Using r2SCAN in the unnamed plane-wave code, we calculated the mean nearest-neighbour distance, effective electron mass and minimum direct gap of 11 crystals of space group P-3m1, and the results are listed below.

```
crystal       mean nearest-neighbour distance (Å)  electron mass (mₑ)  minimum direct gap (eV)
BaSr2MgSn2O8                                2.069                0.40                     2.94
Ba2CaTi3O9                                  2.133                0.62                     2.40
MgSc2HfO6                                   2.028                0.97                     3.92
MgZnO2                                      2.113                0.34                     2.63
K3NaSe2O8                                   1.914                0.56                     4.70
SrPbO2                                      2.568                0.53                     1.23
Hf3SnPb2O9                                  2.196                0.29                     2.60
Sc5GaN6                                     2.221                0.33                     1.62
Sc5InN6                                     2.255                0.39                     1.65
Zr2GeO6                                     2.083                1.35                     2.77
YGa2N3                                      2.204                0.34                     1.82
```

A larger minimum direct gap mostly comes with a smaller mean nearest-neighbour distance in this table, though not in every case. Exceptions exist. For Hf3SnPb2O9, the minimum direct gap is 2.60 eV and the mean nearest-neighbour distance 2.196 Å, for Ba2CaTi3O9 they are 2.40 eV and 2.133 Å, so the minimum direct gap of Hf3SnPb2O9 is larger while its mean nearest-neighbour distance is larger. The largest mean nearest-neighbour distance in the table belongs to SrPbO2 (2.568 Å). The smallest mean nearest-neighbour distance belongs to K3NaSe2O8 (1.914 Å).